### On the density, lattice parameter a, bulk modulus and longitudinal speed of sound of crystals of space group Pm-3m that contain oxygen

Calculations with PET-OMAD-S in UPET 0.3.1 gave the density, lattice parameter a, bulk modulus and longitudinal speed of sound of 8 crystals of space group Pm-3m that contain oxygen, which are collected in the table below.

| crystal | density (g/cm³) | a (Å) | bulk modulus (GPa) | longitudinal speed of sound (km/s) |
|---|---|---|---|---|
| Na8S3O | 1.98 | 6.2806 | 31 | 5.226 |
| Ca4SeO3 | 3.49 | 5.1506 | 81 | 6.732 |
| Ca4Se3O | 3.76 | 5.6741 | 56 | 5.338 |
| SrCa3O4 | 3.91 | 4.8708 | 105 | 7.159 |
| MgZn3O4 | 6.13 | 4.2552 | 173 | 6.862 |
| Na8SeO3 | 2.52 | 5.8911 | 37 | 5.116 |
| Ca4S3O | 2.76 | 5.4704 | 67 | 6.797 |
| BaSr3O4 | 5.36 | 5.2382 | 85 | 5.313 |

The highest bulk modulus in the table was that of MgZn3O4 (173 GPa), and the lowest was that of Na8S3O (31 GPa). A lower bulk modulus was usually found in the crystals whose lattice parameter a was larger. One exception was BaSr3O4, whose lattice parameter a of 5.2382 Å was larger than the 5.1506 Å of Ca4SeO3, while its bulk modulus, 85 GPa, was higher than that of Ca4SeO3, 81 GPa.